The table lists 17 films that contain sodium with their ionisation energy, band gap and electron affinity, calculated with HSE06@PBE in GPAW. The calculations used structures previously relaxed with PBEsol.

| crystal | crystal structure | film | ionisation energy (eV) | band gap (eV) | electron affinity (eV) |
|---|---|---|---|---|---|
| Na2HF(110) | P4/mmm | 9.4 Å | 5.208 | 4.522 | 0.7 |
| Na4H3F(110) | P4/mmm | 9.5 Å | 5.044 | 4.263 | 0.8 |
| KNaF2(11-20) | R-3m | 8.7 Å | 7.631 | 6.757 | 0.9 |
| NaN3(100) | C2/m | 11.8 Å | 6.303 | 5.417 | 0.9 |
| NaF(110) | rock salt | 6.6 Å | 8.114 | 6.933 | 1.2 |
| NaLi2H3(10-10) | P-3m1 | 7.9 Å | 4.242 | 3.008 | 1.2 |
| Na2O(111) | antifluorite | 16.0 Å | 4.345 | 3.052 | 1.3 |
| BaNaP(10-10) | P-62m | 20.4 Å | 2.764 | 1.171 | 1.6 |
| Na2PS3(110) | C2/m | 5.6 Å | 5.720 | 4.079 | 1.6 |
| NaBr(001) | rock salt | 11.9 Å | 7.230 | 5.408 | 1.8 |
| KNaSe(110) | half-Heusler | 7.7 Å | 4.601 | 2.589 | 2.0 |
| Na2Li2TeSe(11-20) | R3m | 11.8 Å | 5.096 | 2.995 | 2.1 |
| NaSb(001) | P2_1/c | 16.4 Å | 3.725 | 1.198 | 2.5 |
| NaLaCd4P4(100) | P2/m | 21.0 Å | 4.577 | 1.546 | 3.0 |
| NaLiGa2Te4(100) | I-4 | 6.8 Å | 5.557 | 2.073 | 3.5 |
| NaLiSb2Se4(010) | Cm | 11.5 Å | 5.049 | 0.912 | 4.1 |
| Na2CdSnS4(001) | I-42m | 13.1 Å | 6.870 | 1.590 | 5.3 |

Where the band gap is larger, the ionisation energy is mostly higher too. Against the tendency, the ionisation energy of Na4H3F(110) is lower than that of Na2CdSnS4(001) (5.044 eV against 6.870 eV), although Na4H3F(110) has the larger band gap (4.263 eV against 1.590 eV).

NaF(110) has the highest ionisation energy (8.114 eV) and BaNaP(10-10) the lowest ionisation energy (2.764 eV). The 4 crystals that contain fluorine have a mean ionisation energy of 6.499 eV, the others one of 5.083 eV.